This table reports the change in volume per atom and distance to the site's neighbours of 6 point defects in crystals that contain germanium, calculated with PBE using GPAW 26.7.0.

```json
[
  {"crystal": "Si3Ge11", "crystal structure": "R3m", "defect": "Al-doped, cell of 42 atoms", "change in volume (%)": 0.528, "mean distance to neighbours (Å)": 2.4886},
  {"crystal": "SiGe2Pb", "crystal structure": "P-4m2", "defect": "25% Ga", "change in volume (%)": -4.080, "mean distance to neighbours (Å)": 2.5182},
  {"crystal": "SiGe7", "crystal structure": "Amm2", "defect": "As-doped, cell of 32 atoms", "change in volume (%)": 0.729, "mean distance to neighbours (Å)": 2.5482},
  {"crystal": "Si2Ge", "crystal structure": "Cm", "defect": "6.25% Mg", "change in volume (%)": 2.139, "mean distance to neighbours (Å)": 2.5992},
  {"crystal": "Ge", "crystal structure": "P6_3/mmc", "defect": "Sb-doped, cell of 32 atoms", "change in volume (%)": 2.173, "mean distance to neighbours (Å)": 2.6783},
  {"crystal": "GeTe", "crystal structure": "R3m", "defect": "6.25% Sb", "change in volume (%)": 0.815, "mean distance to neighbours (Å)": 3.0627}
]
```

At the upper end of the range of distance to the site's neighbours lies GeTe with 6.25% Sb with 3.0627 Å, and at the lower end Al-doped Si3Ge11 with 2.4886 Å. Crystals with a larger distance to the site's neighbours tend to have a larger change in volume per atom as well. An exception is SiGe2Pb with 25% Ga: its distance to the site's neighbours (2.5182 Å) is larger than that of Al-doped Si3Ge11 (2.4886 Å), yet its change in volume per atom, −4.080 %, is smaller than that of Al-doped Si3Ge11 (0.528 %).